## Ionisation energy, electron affinity and band gap of sheets that contain tellurium

What follows is a table of 6 sheets that contain tellurium. The ionisation energy, electron affinity and band gap given for each were calculated in GPAW 26.7.0 with PW91. Before these calculations were made, the structures were relaxed with rev-vdW-DF2, a different method.

```
crystal             form  ionisation energy (eV)  electron affinity (eV)  band gap (eV)
MoTe2       single layer                    4.92                   3.828           1.09
WTeS            2 layers                    5.72                   4.721           1.00
WMoTe3Se        2 layers                    4.52                   3.592           0.92
SnBiSbTe4   single layer                    4.88                   4.093           0.79
CdPTe3      single layer                    5.12                   4.402           0.72
GeSnBi4Te8      2 layers                    4.72                   4.099           0.63
```

Of all the crystals in the table, WTeS has the largest electron affinity, 4.721 eV, and WMoTe3Se the smallest, 3.592 eV. Crystals with a higher ionisation energy tend to have a larger electron affinity as well, though the rule is not without exceptions. Exceptions exist, and MoTe2 and GeSnBi4Te8 provide one. Although MoTe2 has the higher ionisation energy of the two, 4.92 eV against 4.72 eV, its electron affinity of 3.828 eV is smaller than that of GeSnBi4Te8, 4.099 eV.